## Crystals that contain phosphorus: band gap, volume per atom and density

Using VASP with SCAN, the band gap, volume per atom and density were calculated for 11 crystals that contain phosphorus. The table shows the results.

```
crystal,band gap (eV),volume per atom (Å³),density (g/cm³)
Al2GaInP4 (Pm),1.60,21.55,3.491
Y2AsP (P4/mmm),0.00,23.72,4.964
BaPd2SbP (P4mm),0.00,23.30,7.168
Al3GaP4 (Pm),1.92,20.39,2.795
Ta6As5P (P-62m),0.00,16.77,12.307
Al2BP3 (P3m1),1.35,17.49,2.496
SrPd2BiP (I4mm),0.00,21.67,8.281
Mo3P2C (R32),0.00,12.99,7.707
TaCr2WP4 (Amm2),0.00,13.50,9.114
AlGaIn2P4 (Pm),1.49,22.73,4.111
In2AsP (P3m1),0.44,26.81,5.195
```

The density ranges from 2.496 g/cm³ for Al2BP3 to 12.307 g/cm³ for Ta6As5P. On the whole, the band gap is smaller where the density is higher. Al2GaInP4 goes against this tendency. Its density is higher than that of Al2BP3 (3.491 g/cm³ against 2.496 g/cm³), yet its band gap, 1.60 eV, is larger than the 1.35 eV of Al2BP3. A mean density of 3.223 g/cm³ is found for the 4 crystals that contain aluminium, and one of 7.819 g/cm³ for the others.

Keep in mind that some of these crystals exist only on paper. Whether each of them can be made is not something these calculations tell us.